The table lists the minimum direct gaps of 11 crystals that contain aluminium, calculated with HSE06@PBE in GPAW. The geometries used here come from earlier relaxations with PBE. Mean atomic masses need no calculation of the kind above. They are read off the chemical formula.

<table>
<tr><th>crystal</th><th>structure</th><th>mean atomic mass (u)</th><th>minimum direct gap (eV)</th></tr>
<tr><td>Al2GaInSb4</td><td>Pm</td><td>90.7</td><td>0.629</td></tr>
<tr><td>Al3InSb4</td><td>Pmm2</td><td>85.4</td><td>1.392</td></tr>
<tr><td>LaTa2AlS8</td><td>Cm</td><td>65.4</td><td>1.955</td></tr>
<tr><td>AlGaSbP</td><td>Pm</td><td>62.4</td><td>0.798</td></tr>
<tr><td>AlBiO3</td><td>R3c</td><td>56.8</td><td>4.391</td></tr>
<tr><td>AlIn3N4</td><td>C2/m</td><td>53.4</td><td>1.621</td></tr>
<tr><td>BaZrAl2S6</td><td>I-42m</td><td>47.5</td><td>1.419</td></tr>
<tr><td>AlGa4InN6</td><td>Cm</td><td>42.1</td><td>2.688</td></tr>
<tr><td>NbAlC2</td><td>P6_3mc</td><td>36.0</td><td>1.966</td></tr>
<tr><td>Al2InN3</td><td>Cmc2_1</td><td>35.1</td><td>3.314</td></tr>
<tr><td>Al4GaInN6</td><td>Cm</td><td>31.4</td><td>3.532</td></tr>
</table>

Of all entries, AlBiO3 has the largest minimum direct gap (4.391 eV) and Al2GaInSb4 the smallest minimum direct gap (0.629 eV). Crystals with a larger minimum direct gap mostly have a lower mean atomic mass. AlBiO3 and NbAlC2 run counter to this tendency. The minimum direct gap of AlBiO3 (4.391 eV) exceeds that of NbAlC2 (1.966 eV), whereas the mean atomic mass of AlBiO3 (56.8 u) is higher than that of NbAlC2 (36.0 u). The 3 crystals that contain antimony have a mean minimum direct gap of 0.940 eV, the others a mean of 2.611 eV.